This section reports the mean nearest-neighbour distance, layer spacing and interlayer binding energy of 7 sheets that contain sulfur. The values were computed at the PET-OMAD-S+D3(BJ) level using UPET.

```
crystal                          form  mean nearest-neighbour distance (Å)  layer spacing (Å)  binding energy of the two layers (J/m²)
WS2             turned 180°, S over W                                2.390             5.9057                                    0.873
In2S3     parallel, S over a deeper S                                2.556             8.5665                                    0.526
Bi2S3             parallel, S over Bi                                2.745             9.0578                                    0.510
In2SeS        turned 180°, Se over In                                2.568             7.9921                                    0.460
GaInS2            parallel, S over Ga                                2.418             7.6720                                    0.438
Al2SeS           parallel, Se over Al                                2.370             7.7757                                    0.417
BiSbTe2S      turned 180°, Te over Te                                2.919            10.5123                                    0.390
```

- Where the mean nearest-neighbour distance is larger, the layer spacing is mostly larger too.
- The tendency does not hold for WS2 and Al2SeS. Of the two, WS2 has the larger mean nearest-neighbour distance, at 2.390 Å compared with 2.370 Å. Its layer spacing, however, is smaller: 5.9057 Å compared with 7.7757 Å.
- The layer spacing ranges from 5.9057 Å for WS2 to 10.5123 Å for BiSbTe2S.